The table lists maximum zone-centre phonon frequency without LO shift and Fermi velocity for 6 crystals of space group R3m that contain phosphorus. All values are calculated with PBEsol in the unnamed plane-wave code.

| crystal | max. phonon at Γ, no LO shift (cm⁻¹) | mean Fermi velocity (×10⁵ m/s) |
|---|---|---|
| TlBAsP | 706 | 5.92 |
| NbVPC | 646 | 3.50 |
| BSbAsP | 608 | 6.22 |
| CdGeBiP | 386 | 8.82 |
| CdGeAsP | 303 | 3.89 |
| CdGeSbP | 287 | 3.70 |

Maximum zone-centre phonon frequency without LO shift is highest for TlBAsP (706 cm⁻¹) and lowest for CdGeSbP (287 cm⁻¹). Maximum zone-centre phonon frequency without LO shift shows no clear dependence on Fermi velocity among these crystals. CdGeAsP 303 cm⁻¹, CdGeSbP 287 cm⁻¹, CdGeBiP 386 cm⁻¹: only one element changes, down a group, and maximum zone-centre phonon frequency without LO shift does not move one way only.